## Formation energy and mean nearest-neighbour distance in crystals of space group Pm, calculated values

The formation energy and mean nearest-neighbour distance shown for these 10 crystals of space group Pm come from PBE calculations run in VASP 6.6.1. These calculations say nothing about whether every crystal listed can be made, and some are known only on paper.

```
crystal        formation energy (eV/atom)  mean nearest-neighbour distance (Å)
Pd3PtSi3Ge                          -0.54                                2.464
AuB3As3                              0.40                                1.905
Zr2NbNiSi4                          -0.59                                2.491
Pd3PtSi4                            -0.57                                2.450
AlCuAg4                              0.00                                2.762
HfCoRh2Ir3As4                       -0.32                                2.454
SiGeSn4P8                            0.19                                2.403
In4B2AsP5                            0.00                                2.260
In3B5As8                             0.24                                2.146
Ta2Nb2AsP3                          -0.89                                2.548
```

Where the mean nearest-neighbour distance is larger, the formation energy is usually lower. AlCuAg4 runs against this: its mean nearest-neighbour distance is larger than that of Pd3PtSi4 (2.762 Å against 2.450 Å), yet its formation energy is higher (0.00 eV/atom against -0.57 eV/atom).

A mean formation energy of 0.21 eV/atom holds for the 3 crystals that contain boron, and one of -0.39 eV/atom for the others. The highest formation energy is found for AuB3As3 and the lowest for Ta2Nb2AsP3, with 0.40 eV/atom and -0.89 eV/atom.